Calculated values of the maximum shift of a host atom and outward shift of the neighbours are reported for 18 point defects in crystals that contain germanium. MACE was used throughout, with MACE-MPA-0 as the method.

| crystal | crystal structure | defect | max. shift of a host atom (Å) | mean outward shift of neighbours (Å) |
|---|---|---|---|---|
| Al2Ga2GeO8 | C2/m | Ga-on-Al antisite, cell of 26 atoms | 0.072 | 0.06 |
| GeSn | P3m1 | Sn vacancy (site 1 of 3), cell of 23 atoms | 0.429 | -0.40 |
| SiGeSn2 | P3m1 | Si-on-Sn antisite (next to 3 Ge and 1 Si), cell of 32 atoms | 0.178 | -0.17 |
| Mg2SiGeO6 | R3 | O vacancy (site 2 of 2), cell of 39 atoms | 0.413 | 0.02 |
| Ge7C | P3m1 | Ge vacancy (site 7 of 7), cell of 31 atoms | 0.483 | 0.27 |
| GaFe3Ge2 | P6/mmm | Fe vacancy, cell of 35 atoms | 0.067 | -0.04 |
| Ge3Sb2Te3Se3 | Cm | Te vacancy (next to 2 Ge and 3 Sb), cell of 32 atoms | 1.555 | -0.34 |
| SiGe7 | Amm2 | Si-on-Ge antisite (site 2 of 5), cell of 32 atoms | 0.052 | -0.05 |
| Co4Si3Ge | R3 | Ge-on-Co antisite (next to 6 Co, 1 Ge and 6 Si), cell of 32 atoms | 0.241 | 0.06 |
| GePbC2 | P3m1 | Pb vacancy (site 1 of 2), cell of 31 atoms | 0.201 | 0.11 |
| HfGeO4 | P6_3mc | Ge-on-Hf antisite, cell of 36 atoms | 0.191 | -0.18 |
| Si2GeSn | P-4m2 | Si vacancy, +2.4% biaxial strain in the (001) plane, cell of 31 atoms | 0.456 | -0.24 |
| Si2GeN4 | Imma | N vacancy (next to 1 Ge and 3 Si), cell of 27 atoms | 0.694 | -0.05 |
| Si4GeC | P3m1 | Si vacancy (site 3 of 4), cell of 23 atoms | 0.462 | 0.34 |
| HfTiGe2O8 | Immm | O vacancy (next to 2 Ge and 1 Ti), cell of 35 atoms | 0.410 | 0.29 |
| SiGeO4 | P2_1/c | O vacancy (next to 1 Ge and 2 Si), cell of 35 atoms | 0.194 | 0.08 |
| Hf3Ge2 | P4/mbm | Hf vacancy (4-fold site), cell of 29 atoms | 0.147 | -0.02 |
| Ga3Ge2 | R-3m | Ga vacancy (next to 6 Ga and 6 Ge), cell of 34 atoms | 0.219 | -0.11 |

Among the crystals considered, the Te vacancy in Ge3Sb2Te3Se3 has the largest maximum shift of a host atom, at 1.555 Å, while the smallest maximum shift of a host atom, 0.052 Å, is obtained for the Si-on-Ge antisite in SiGe7. When the outward shift of the neighbours is compared with the maximum shift of a host atom, no clear pattern emerges. A similar maximum shift of a host atom does not imply a similar outward shift of the neighbours, as shown by the Si vacancy in Si2GeSn (0.456 Å, -0.24 Å) and the Si vacancy in Si4GeC (0.462 Å, 0.34 Å).